For 13 crystals that contain nitrogen, the density and minimum optical phonon frequency were calculated with SevenNet-0 using SevenNet 0.13.0, and the results are gathered in the following table.

| crystal | density (g/cm³) | min. optical phonon at Γ (cm⁻¹) |
|---|---|---|
| Sc2InBN4 (P4/mmm) | 5.0 | -529 |
| Al3Si5N9O (Pbcm) | 3.2 | -273 |
| Al3Ga2BN6 (Cm) | 4.3 | -254 |
| Sc4GaInBi2N8 (Cmmm) | 7.2 | -77 |
| Ni2BrN (P-6m2) | 7.0 | -76 |
| Hf8C3N3 (Cm) | 12.9 | 73 |
| Hf4CN2 (I4/mmm) | 13.1 | 92 |
| Ta2NbN3 (P-6) | 11.8 | 95 |
| GaIn2N3 (Imm2) | 6.5 | 101 |
| ZrMoCN (R3m) | 7.9 | 101 |
| Ca3PN (Pm-3m) | 2.6 | 106 |
| YScInN3 (I4mm) | 6.1 | 116 |
| GaAlN2 (R3m) | 4.6 | 178 |

For the crystals considered here, knowing the minimum optical phonon frequency says little about the density, as no consistent relation between them can be seen. Of all the crystals listed, GaAlN2 shows the highest minimum optical phonon frequency (178 cm⁻¹), while the lowest minimum optical phonon frequency belongs to Sc2InBN4 (-529 cm⁻¹). Negative values in the phonon table should be read as imaginary frequencies. Wherever they occur, the structure cannot be regarded as stable in this form.